### Ionisation energy, surface energy and minimum direct gap of films that contain silicon

Using r2SCAN in GPAW, we computed the ionisation energy, surface energy and minimum direct gap of 7 films that contain silicon. The table summarizes what came out.

| crystal | crystal structure | film | ionisation energy (eV) | surface energy (J/m²) | minimum direct gap (eV) |
|---|---|---|---|---|---|
| Rb2SiF6(110) | Fm-3m | 6.1 Å | 8.43 | 0.195 | 7.6 |
| Mg2Si(111) | antifluorite | 3.7 Å | 3.63 | 0.711 | 1.4 |
| HfSiO4(100) | P-42_1m | 9.0 Å | 7.72 | 0.597 | 5.2 |
| NaLiSiH6(110) | F-43m | 10.0 Å | 4.97 | 0.407 | 2.3 |
| SiGeO4(100) | Cmmm | 15.2 Å | 8.34 | 1.367 | 3.6 |
| SiO2(100) | I4_1/amd | 3.5 Å | 8.41 | 0.998 | 6.2 |
| MgSiN2(010) | Pna2_1 | 6.5 Å | 5.58 | 2.140 | 3.6 |

The minimum direct gap spans a range from 1.4 eV for Mg2Si(111) up to 7.6 eV for Rb2SiF6(110). In most rows, a higher ionisation energy is paired with a larger minimum direct gap. Treat this as a tendency, not a rule.

SiGeO4(100) and HfSiO4(100) go against this tendency. The ionisation energy of SiGeO4(100) (8.34 eV) is higher than that of HfSiO4(100) (7.72 eV), yet its minimum direct gap (3.6 eV) is smaller than the minimum direct gap of HfSiO4(100) (5.2 eV). Although the ionisation energy of SiGeO4(100) (8.34 eV) almost matches that of SiO2(100) (8.41 eV), the minimum direct gap does not: 3.6 eV against 6.2 eV.